**Crystals of space group Pmm2: density and volume per atom**

For 8 crystals of space group Pmm2 I give here the density and volume per atom. The values come from my own calculations with PBE, run in VASP 6.6.1. Unlike the other columns, the mean atomic mass comes from the formula and not from any calculation.

```
crystal      density (g/cm³)  volume per atom (Å³)  mean atomic mass (u)
Fe3CoNi4Pt4             13.3                12.927                103.46
MnFe2Au                 10.8                13.926                 90.90
PdIrSi2                 10.5                14.087                 88.70
Ni3Pd3Sn2               10.2                14.855                 91.59
Y2Zn4CoPb4               8.9                22.405                120.64
ZrCu6Mo                  8.6                13.761                 71.06
Al3Sb3AsP5               3.7                24.971                 56.33
Al6SbP5                  2.7                22.185                 36.54
```

I see a general tendency for the density to be lower in crystals whose volume per atom is larger. Compare PdIrSi2 and ZrCu6Mo. Although the volume per atom of PdIrSi2 (14.087 Å³) is larger than that of ZrCu6Mo (13.761 Å³), the density of PdIrSi2 (10.5 g/cm³) is higher than that of ZrCu6Mo (8.6 g/cm³). I attribute the higher density of PdIrSi2 entirely to atomic mass. Its atoms average 88.70 u, while those of ZrCu6Mo average 71.06 u, so PdIrSi2 is denser even with more volume per atom.